Using VASP at the PBE level, we obtain the formation energy, mean nearest-neighbour distance and density for 9 crystals that contain antimony. The table below summarizes them. The formula of each crystal fixes its mean atomic mass, so this column is not a computed result.

```
crystal      structure  formation energy (eV/atom)  mean nearest-neighbour distance (Å)  mean atomic mass (u)  density (g/cm³)
Al3SbP2           P3m1                       -0.40                                 2.43                 44.11             3.09
Al2Ga2Sb3As       Fmm2                       -0.21                                 2.58                 79.20             4.63
InSbAsN           P3m1                        0.34                                 2.37                 81.38             5.80
Si3Sb4          P6_3/m                        0.38                                 2.65                 81.61             4.12
Ga4Sb3As          Amm2                       -0.18                                 2.60                 89.89             5.25
Pb2BiSbS6         C2/m                       -0.20                                 2.65                 93.75             5.86
ZnGeSb2          I-42d                       -0.02                                 2.67                 95.38             5.35
Pd3Sb2Se2         C2/m                       -0.35                                 2.58                102.96             7.96
Cd2SbI            R-3m                       -0.19                                 3.06                118.37             6.34
```

For the density, Pd3Sb2Se2 marks the upper end of the table at 7.96 g/cm³, and Al3SbP2 marks the lower end at 3.09 g/cm³. On the whole, the density grows with the mean atomic mass, although the trend admits exceptions. Compare Ga4Sb3As with InSbAsN. The mean atomic mass of Ga4Sb3As is higher (89.89 u against 81.38 u), while its density is lower (5.25 g/cm³ against 5.80 g/cm³). The heavier atoms of Ga4Sb3As would by themselves make it denser than InSbAsN. The room they take up reverses this: the volume per atom is 28.4 Å³ for Ga4Sb3As and 23.3 Å³ for InSbAsN. The calculations say nothing about whether all of these crystals can be made. Some of them are purely hypothetical.